**Crystals that contain lanthanum: mean nearest-neighbour distance and formation energy**

The mean nearest-neighbour distance and formation energy tabulated here were calculated for 10 crystals that contain lanthanum. The calculations used PET-OMAD-S and were run in UPET 0.3.1. Mean atomic masses are included for reference. They are fixed by the composition and do not come from the calculations.

| crystal | mean nearest-neighbour distance (Å) | mean atomic mass (u) | formation energy (eV/atom) |
|---|---|---|---|
| La2Y2Si3 (P-6m2) | 2.7648 | 77.1 | −0.38 |
| La4BiSb3 (Pm-3m) | 3.2566 | 141.2 | −1.02 |
| La3In4Ge (I4/mcm) | 3.0246 | 118.6 | −0.58 |
| LaLuS3 (Pnma) | 2.6712 | 82.0 | −1.96 |
| La5Sb3 (P6_3/mcm) | 3.2557 | 132.5 | −0.97 |
| LaAlH6 (R-3m) | 1.8194 | 21.5 | −0.20 |
| La2AlPtSn2 (Imm2) | 2.8483 | 122.9 | −0.81 |
| KLaAsCl (R3m) | 3.0395 | 72.1 | −1.46 |
| Li3LaAg4 (Im-3m) | 2.9504 | 73.9 | −0.02 |
| LaSi2 (I4_1/amd) | 2.5891 | 65.0 | −0.62 |

Of the crystals listed, La4BiSb3 has the largest mean nearest-neighbour distance, at 3.2566 Å, and LaAlH6 the smallest mean nearest-neighbour distance, at 1.8194 Å. As a rule, though not without exceptions, the crystals with a larger mean nearest-neighbour distance are also those with a higher mean atomic mass. An exception is KLaAsCl compared with LaLuS3: although the mean nearest-neighbour distance of KLaAsCl is larger (3.0395 Å against 2.6712 Å), its mean atomic mass is lower (72.1 u against 82.0 u).